# Net spin moment per atom and formation energy of crystals of three elements

This entry records net spin moment per atom and formation energy for 12 crystals of three elements. None of the values are measured: each comes from a PBEsol calculation in the unnamed plane-wave code.

\begin{tabular}{lrrr}
\hline
crystal & structure & net moment per atom (μB) & formation energy (eV/atom) \\
\hline
EuIn2Bi2 & P-3m1 & 1.4 & -0.2985 \\
FeCoPt2 & Cmmm & 1.4 & -0.1338 \\
FeNiAu2 & P4/mmm & 0.9 & 0.1603 \\
LiFe6Ge4 & R-3m & 0.8 & -0.2242 \\
MnPtTe2 & Pmma & 0.8 & -0.0833 \\
YMnGa & P4/nmm & 0.8 & -0.3152 \\
Mn2IrGe & F-43m & 0.8 & -0.1650 \\
TbYAl8 & Imm2 & 0.6 & -0.3629 \\
Cs4Cr2S5 & Cm & 0.5 & -0.8240 \\
CoPtF6 & R-3 & 0.4 & -1.4994 \\
Cs4V2S5 & Cm & 0.4 & -0.8919 \\
BaCrSb2 & I4/mmm & 0.0 & -0.3898 \\
\hline
\end{tabular}

Of the crystals listed, FeNiAu2 has the highest formation energy, at 0.1603 eV/atom, whilst CoPtF6 has the lowest, at -1.4994 eV/atom. Where the formation energy is higher, the net spin moment per atom is mostly larger as well, though not in every case. MnPtTe2 goes against this: its formation energy is higher than that of EuIn2Bi2 (-0.0833 eV/atom against -0.2985 eV/atom), yet its net spin moment per atom is smaller (0.8 μB against 1.4 μB). Averaged over the 3 crystals that contain iron, the formation energy is -0.0659 eV/atom. For the remainder the average is -0.5367 eV/atom.